### Results for point defects in crystals that contain oxygen: change in volume per atom and substitution energy

Computed values of the change in volume per atom and substitution energy are given for 7 point defects in crystals that contain oxygen. We used PET-OMat-S+D3(BJ) within UPET.

| crystal | crystal structure | defect | change in volume (%) | substitution energy (eV) |
|---|---|---|---|---|
| Mg3Zn5O8 | Cm | Ga-doped, cell of 32 atoms | 0.97 | 0.13 |
| Na3AgO | Pm-3m | Hg-doped, cell of 35 atoms | 0.65 | -0.63 |
| Y2O3 | C2/m | Gd-doped, cell of 45 atoms | 0.32 | 0.32 |
| MgZn4O5 | I4/mmm | Cu-doped, cell of 50 atoms | -0.19 | 2.16 |
| NaLaO2 | R-3m | Zn-doped, cell of 28 atoms | -0.27 | 2.76 |
| ScInSi2O7 | C2 | Sn-doped, cell of 44 atoms | -0.38 | 0.93 |
| YIO | P4/nmm | Se-doped, cell of 24 atoms | -0.95 | 1.56 |

Among these crystals, the substitution energy is highest for Zn-doped NaLaO2 (2.76 eV). It is lowest for Hg-doped Na3AgO (-0.63 eV). Crystals with a higher substitution energy tend to have a smaller change in volume per atom. The trend is not strict. Compare Cu-doped MgZn4O5 with Sn-doped ScInSi2O7. The substitution energy is higher for Cu-doped MgZn4O5 (2.16 eV against 0.93 eV). The change in volume per atom is larger for Cu-doped MgZn4O5 (-0.19 % against -0.38 %). The pure elements serve as the source and sink of atoms for each defect energy. All defects are neutral.